**Films with (100) faces and their computed band gap and electron affinity**

Here is what I got for 9 films with (100) faces. The table lists their band gap and electron affinity, all calculated with PBEsol in Quantum ESPRESSO.

\begin{tabular}{lrrrr}
\hline
crystal & crystal structure & film & band gap (eV) & electron affinity (eV) \\
\hline
HfO2(100) & P4\_2/nmc & 5.4 Å & 2.598 & 2.05 \\
MgZn2S3(100) & I-4m2 & 5.8 Å & 2.488 & 3.49 \\
Al2GaAsP2(100) & Imm2 & 11.7 Å & 1.035 & 4.42 \\
In3AsPN(100) & Imm2 & 4.0 Å & 0.370 & 4.35 \\
MgHg2Te2S(100) & Imm2 & 4.5 Å & 1.020 & 4.24 \\
Mg2SiSnN4(100) & I-4 & 4.7 Å & 0.865 & 3.59 \\
KHS(100) & P2\_1/m & 8.4 Å & 2.997 & 1.44 \\
MgZn3S4(100) & Pmn2\_1 & 5.7 Å & 2.872 & 3.30 \\
BaSrTiSnO6(100) & I-4 & 5.7 Å & 2.953 & 2.14 \\
\hline
\end{tabular}

I see a tendency for a larger band gap to come with a smaller electron affinity, with a few entries that don't follow it. One case that doesn't fit is Al2GaAsP2(100) compared with Mg2SiSnN4(100). The band gap of Al2GaAsP2(100) is 1.035 eV and that of Mg2SiSnN4(100) is 0.865 eV, but the electron affinity of Al2GaAsP2(100) (4.42 eV) is larger than the 3.59 eV of Mg2SiSnN4(100).